**Density of states near the Fermi level and formation energy for a set of crystals that contain tungsten**

VASP 6.6.1 calculations with PBEsol gave the density of states near the Fermi level and formation energy of the 11 crystals that contain tungsten in the table. Mean atomic masses come from the chemical formulas, not from the calculations.

| crystal | structure | mean atomic mass (u) | DOS within 0.2 eV of the Fermi level (states/eV per atom) | formation energy (eV/atom) |
|---|---|---|---|---|
| Ca2ReWO6 | Fm-3m | 54.6 | 0.29 | -2.22 |
| KLiWCl6 | F-43m | 49.2 | 0.97 | -1.21 |
| TiWSN | P-6m2 | 69.4 | 0.56 | -0.88 |
| Ta2W2CN3 | Cm | 98.0 | 0.47 | -0.38 |
| W2MoSi4Ge2 | Cm | 80.1 | 0.13 | -0.36 |
| VW4N5 | I4/m | 85.6 | 0.54 | -0.30 |
| Ti3V2WSi2 | Pm | 60.7 | 1.14 | -0.20 |
| TaW2Mo2 | Cm | 148.1 | 0.42 | -0.09 |
| Ta3Al5W2 | P4/mmm | 104.5 | 0.57 | -0.08 |
| TiV2W | Heusler | 83.4 | 1.68 | -0.01 |
| HfWSi | half-Heusler | 130.1 | 0.88 | 0.55 |

The formation energy ranges from -2.22 eV/atom for Ca2ReWO6 to 0.55 eV/atom for HfWSi. Sorting by formation energy roughly sorts by mean atomic mass as well, with higher mean atomic masses mostly among crystals of higher formation energy. An exception: Ti3V2WSi2 has a higher formation energy than Ta2W2CN3 (-0.20 eV/atom against -0.38 eV/atom), yet its mean atomic mass is lower (60.7 u against 98.0 u). Crystals that contain silicon (3 in the table) average 0.00 eV/atom in formation energy, while the others average -0.65 eV/atom. Such calculations cannot tell whether all of these crystals can be prepared. Some of them are known only on paper.